**Results for point defects in crystals that contain titanium: maximum atomic spin moment and gap between filled and empty levels**

Collected below are the maximum atomic spin moment and gap between filled and empty levels of 11 point defects in crystals that contain titanium, obtained from HSEsol calculations carried out with the unnamed code. For the structures themselves, a prior relaxation with PBE was used.

```
crystal      crystal structure                                                              defect  max. spin moment of an atom (μB)  gap between filled and empty levels (eV)
MgTiO3                     R-3                                          Sb-doped, cell of 40 atoms                               0.1                                      0.00
ZrTiPb2O6                 Pmm2                                          In-doped, cell of 30 atoms                               0.2                                      1.17
Ti2MnNiO6                   R3                                        Mn vacancy, cell of 39 atoms                               4.0                                      1.11
Ti4Bi2O11                 C2/m                                          Sn-doped, cell of 34 atoms                               0.1                                      1.45
BaTiO3                     R3m                                   Ti interstitial, cell of 36 atoms                               0.7                                      0.00
Ba4Ti2PtO10               Cmce                                          Nb-doped, cell of 34 atoms                               0.4                                      1.92
ZrTiS4                    Pmmn                                           V-doped, cell of 24 atoms                               1.0                                      0.64
HfTiO4                    C2/m                                        Hf vacancy, cell of 35 atoms                               0.5                                      1.28
Mg2TiO4                 spinel                                 Mg-on-Ti antisite, cell of 28 atoms                               0.4                                      0.98
TiO2                      Pnnm  N-doped, −1.5% biaxial strain in the (100) plane, cell of 48 atoms                               0.6                                      2.32
BaSrTi2O6                 P4mm                          Ti vacancy (6-fold site), cell of 29 atoms                               0.6                                      0.00
```

In this set, knowing the gap between filled and empty levels of a crystal says little about its maximum atomic spin moment.